**Mean nearest-neighbour distance and surface energy of films that contain silicon**

The table below has 11 films that contain silicon in it. The columns are mean nearest-neighbour distance and surface energy. None of it is measured. It all comes from PET-MAD-S 1.6 runs in UPET.

| crystal | crystal structure | film | mean nearest-neighbour distance (Å) | surface energy (J/m²) |
|---|---|---|---|---|
| Si2GeC(11-20) | R3m | 5.0 Å | 1.98 | 0.90 |
| Si3Ge2C(100) | Imm2 | 7.2 Å | 2.02 | 1.20 |
| LaPt2Si2(110) | P4/nmm | 8.5 Å | 2.56 | 1.27 |
| ThCu2Si2(100) | I4/mmm | 8.2 Å | 2.50 | 1.65 |
| TiSi(100) | Cmmm | 12.7 Å | 2.60 | 1.73 |
| TiSi2(010) | Fddd | 6.1 Å | 2.49 | 1.99 |
| ZrSi(010) | Cmcm | 14.8 Å | 2.61 | 2.02 |
| W3Si5Ge(010) | Cm | 4.6 Å | 2.54 | 2.14 |
| MgSiN2(110) | I-42d | 8.1 Å | 1.78 | 2.20 |
| TaSi2(0001) | P6_422 | 8.7 Å | 2.56 | 2.25 |
| VSiC2(11-20) | P3m1 | 7.8 Å | 1.85 | 2.42 |

Which crystal has the largest mean nearest-neighbour distance? That's ZrSi(010), at 2.61 Å. The smallest belongs to MgSiN2(110), at 1.78 Å. The surface energy doesn't tell you much about the mean nearest-neighbour distance here. They aren't related in any clear way.